Arsenic vacancies compared by maximum gap near the Fermi level and defect formation energy

We calculated the maximum gap near the Fermi level and defect formation energy of 13 arsenic vacancies with PBE, running the calculations in VASP 6.6.1. The table gathers the results.

```
crystal     crystal structure                                                                 defect  max. gap near the Fermi level (eV)  defect formation energy (eV)
RuOsAs4                  P2/m             As vacancy (next to 1 As, 1 Os and 2 Ru), cell of 23 atoms                               0.246                          3.36
Ga3AlAs4                   Pm                             As vacancy (site 2 of 4), cell of 31 atoms                               0.247                          3.26
In3AsP2                 I-4m2                                           As vacancy, cell of 29 atoms                               0.289                          2.34
AlGa5As6                 C222                            As vacancy (next to 4 Ga), cell of 23 atoms                               0.365                          3.01
Na2LiGaAs2               Cmce                             As vacancy (site 2 of 2), cell of 23 atoms                               0.370                          2.28
Al2AsP                  P-4m2                                           As vacancy, cell of 31 atoms                               0.370                          3.78
GaInAs2                 P-4m2  As vacancy, +1.5% biaxial strain in the (001) plane, cell of 31 atoms                               0.404                          2.53
AlGa4As5                   Cm                             As vacancy (site 5 of 5), cell of 29 atoms                               0.431                          3.36
LiGaAsI                   R3m                                           As vacancy, cell of 27 atoms                               0.648                          2.68
AlAs                 wurtzite                                           As vacancy, cell of 35 atoms                               0.730                          3.82
B6As                     R-3m                                           As vacancy, cell of 27 atoms                               0.769                          5.53
GaAlAs2                   R3m                   As vacancy (next to 1 Al and 3 Ga), cell of 27 atoms                               0.865                          3.41
AlInAs2                   R3m                   As vacancy (next to 1 Al and 3 In), cell of 27 atoms                               0.944                          2.26
```

- Of all the crystals listed, the As vacancy in B6As has the highest defect formation energy and the As vacancy in AlInAs2 the lowest defect formation energy, with 5.53 eV and 2.26 eV.
- It is worth checking whether maximum gap near the Fermi level and defect formation energy are related. In this table they show no clear connection.
- Splitting the table helps here. Crystals that contain indium, 3 in all, average 2.38 eV in defect formation energy, and the rest average 3.45 eV.

The defect energies are for neutral defects, with atoms exchanged with the pure elements.